# Results for crystals of space group P-6 that contain germanium: lattice parameter c, elastic constant C33, Young's modulus and volume per atom

The following table gives calculated values of the lattice parameter c, elastic constant C33, Young's modulus and volume per atom for 11 crystals of space group P-6 that contain germanium. All calculations were carried out with PET-MAD-S 1.6 in UPET.

```
crystal     c (Å)  C33 (GPa)  Young's modulus (GPa)  volume per atom (Å³)
Ge3Sn3P8     3.78     100.51                  52.62                 26.45
Ge3Sn3P6N2   3.82     111.01                  69.24                 23.08
SrZrZn6Ge3   4.06     120.40                 112.78                 17.91
SrTiZn6Ge3   3.98     128.70                  89.20                 17.40
Ge3Sn3P5N3   3.39     144.76                  71.85                 20.33
Pd6SiGe2     3.55     156.68                 100.91                 14.80
Pd6Si2Ge     3.49     165.76                 115.00                 14.42
Ga2Pt6Ge     3.63     197.19                  67.50                 15.41
GaPt6SiGe    3.61     197.40                  90.47                 15.09
Ge3Sn3P2N6   3.25     237.60                 106.30                 17.34
Ge3Sn3N8     3.24     294.82                 139.70                 14.33
```

The highest elastic constant C33 in the table was that of Ge3Sn3N8, 294.82 GPa, and the lowest was that of Ge3Sn3P8, 100.51 GPa. Where the volume per atom was larger, the elastic constant C33 was mostly lower. An exception was found in Ge3Sn3P2N6 and Pd6SiGe2. Although the volume per atom was larger for Ge3Sn3P2N6 (17.34 Å³) than for Pd6SiGe2 (14.80 Å³), the elastic constant C33 of Ge3Sn3P2N6 was higher: 237.60 GPa against 156.68 GPa. With a volume per atom of 14.42 Å³ for Pd6Si2Ge and 14.33 Å³ for Ge3Sn3N8, the two were almost equal in this respect, yet their elastic constant C33 differed clearly, at 165.76 GPa against 294.82 GPa.